The table below collects the mean nearest-neighbour distance and density for 10 crystals that contain potassium, computed with TM in VASP. One column doesn't come from the calculations at all. The mean atomic mass follows directly from each formula.

| crystal | mean nearest-neighbour distance (Å) | density (g/cm³) | mean atomic mass (u) |
|---|---|---|---|
| KNbO3 (R3m) | 2.066 | 4.569 | 36.00 |
| KNbO3 (P4mm) | 2.096 | 4.589 | 36.00 |
| RbKNb2O6 (I4mm) | 2.102 | 5.059 | 40.64 |
| KCdP (P4/nmm) | 2.913 | 4.051 | 60.83 |
| KTaO3 (R-3) | 2.076 | 5.872 | 53.61 |
| KTaO3 (Cmmm) | 2.142 | 6.637 | 53.61 |
| K2NbRuO6 (Fm-3m) | 2.123 | 4.988 | 36.82 |
| K2ZrRuO6 (Fm-3m) | 2.121 | 4.717 | 36.65 |
| KTaO3 (cubic perovskite) | 2.167 | 6.941 | 53.61 |
| KLiNb2O6 (R3) | 1.977 | 4.390 | 32.78 |

If we look down the mean nearest-neighbour distance column, KCdP has the largest mean nearest-neighbour distance, 2.913 Å, while KLiNb2O6 has the smallest mean nearest-neighbour distance, 1.977 Å. There's a trend here: go to a larger mean nearest-neighbour distance and the mean atomic mass tends to be higher too. Not every pair fits. With 2.123 Å, K2NbRuO6 has a larger mean nearest-neighbour distance than KTaO3 (R-3) (2.076 Å), and still its mean atomic mass of 36.82 u is lower than that of KTaO3 (R-3), 53.61 u. Now KNbO3 (P4mm) and KTaO3 (R-3) are almost equal in mean nearest-neighbour distance, 2.096 Å and 2.076 Å, yet their mean atomic mass differs clearly, 36.00 u against 53.61 u.